For this entry we calculated the maximum gap near the Fermi level and maximum atomic spin moment of 8 point defects in crystals that contain nitrogen, using r2SCAN+D3(BJ)-ATM as implemented in the unnamed code. We did not relax the structures again here. They come from an earlier relaxation with r2SCAN.

| crystal | crystal structure | defect | max. gap near the Fermi level (eV) | max. spin moment of an atom (μB) |
|---|---|---|---|---|
| Ca2Mg4AsN3 | Cm | La-doped, cell of 30 atoms | 0.287 | 0.063 |
| GaAlN2 | Cm | N vacancy (site 4 of 6), cell of 35 atoms | 2.416 | 0.043 |
| AlGa3P2N2 | Cm | Al vacancy, cell of 31 atoms | 0.347 | 0.310 |
| Ta3N5 | Cmcm | Ru-doped, cell of 48 atoms | 0.579 | 1.570 |
| Ta3NbN4O4 | Cm | Ta interstitial, cell of 37 atoms | 0.991 | 0.197 |
| Li2PNO2 | Cmc2_1 | N vacancy, cell of 47 atoms | 1.794 | 0.081 |
| ScAl2GaN4 | Pm | Al vacancy (site 2 of 2), cell of 31 atoms | 2.370 | 0.585 |
| ZnN6 | C2 | Ag interstitial, cell of 29 atoms | 1.588 | 0.125 |

The largest maximum atomic spin moment belongs to Ru-doped Ta3N5, with 1.570 μB, and the smallest maximum atomic spin moment to the N vacancy in GaAlN2, with 0.043 μB. Knowing the maximum atomic spin moment of a crystal here does not tell you much about its maximum gap near the Fermi level.